# Overview of the density of states near the Fermi level and work function of films with (001) faces

The following table contains calculated density of states near the Fermi level and work function for 13 films with (001) faces. The calculations were done with LDA in VASP. The structures used here are those obtained from an earlier relaxation with r2SCAN.

| crystal | crystal structure | film | DOS within 0.2 eV of the Fermi level (states/eV per atom) | work function (eV) |
|---|---|---|---|---|
| Ni2Cu3(001) | C2/m | 7.9 Å | 1.157 | 4.83 |
| RuO2(001) | rutile | 4.6 Å | 0.740 | 4.83 |
| Ti3CN2(001) | I4/mmm | 12.7 Å | 0.364 | 3.42 |
| NiSi(001) | P2_13 | 11.2 Å | 0.345 | 4.94 |
| HfTa2Si6(001) | C222 | 13.3 Å | 0.513 | 4.41 |
| ZrN(001) | rock salt | 9.1 Å | 0.447 | 2.51 |
| YS(001) | rock salt | 5.5 Å | 0.392 | 3.00 |
| LaNiSi2(001) | Cmcm | 8.2 Å | 0.635 | 4.01 |
| TiNbN2(001) | I4_1/amd | 4.3 Å | 0.735 | 3.29 |
| TiSiGe(001) | P2/c | 8.4 Å | 0.713 | 4.55 |
| Mo(001) | bcc | 11.0 Å | 0.973 | 4.24 |
| CuAg(001) | P4/nmm | 14.3 Å | 0.307 | 4.80 |
| TiCu(001) | P4/nmm | 17.5 Å | 0.976 | 4.35 |

In this table I see no clear relation between the work function and the density of states near the Fermi level. The lowest density of states near the Fermi level in this set is that of CuAg(001) (0.307 states/eV per atom), and the highest is that of Ni2Cu3(001) (1.157 states/eV per atom).